C-axis Drude plasma energy and basal-plane product of resistivity and mean free path for crystals that contain niobium

VASP 6.6.1 calculations with PBEsol give the c-axis Drude plasma energy and basal-plane product of resistivity and mean free path listed here for 12 crystals that contain niobium.

```
crystal   structure  c-axis Drude plasma energy (eV)  basal-plane product of resistivity and mean free path (×10⁻¹⁶ Ω m²)
TaNbC2          R3m                             5.48                                                                 10.6
TaNb2WC2       P3m1                             4.53                                                                 14.7
NbAlC2         R-3m                             4.58                                                                 14.9
NbTe2     CdI2 type                             2.84                                                                 12.7
Nb2Mo3       I4/mmm                             6.89                                                                  7.5
Nb2Mo         P-3m1                             8.12                                                                  5.6
NbMo      CsCl type                             8.52                                                                  6.2
Ta2Nb     CdI2 type                             7.41                                                                  5.5
Nb2W3        I4/mmm                             6.78                                                                  7.4
TaNb5         P-3m1                             8.03                                                                  4.7
Ta2NbRu3     P4/mmm                             4.17                                                                 10.4
TiNb2CN2      P-3m1                             7.57                                                                  6.5
```

The basal-plane product of resistivity and mean free path is largest for NbAlC2, at 14.9 ×10⁻¹⁶ Ω m², and smallest for TaNb5, at 4.7 ×10⁻¹⁶ Ω m². Where the basal-plane product of resistivity and mean free path is larger, the c-axis Drude plasma energy is usually lower. NbAlC2 does not fit this trend. Its basal-plane product of resistivity and mean free path is larger than that of NbTe2 (14.9 ×10⁻¹⁶ Ω m² against 12.7 ×10⁻¹⁶ Ω m²), yet its c-axis Drude plasma energy is higher (4.58 eV against 2.84 eV). Split by whether they contain carbon, the crystals give mean basal-plane product of resistivity and mean free path values of 11.7 ×10⁻¹⁶ Ω m² (4 crystals) and 7.5 ×10⁻¹⁶ Ω m² (the rest).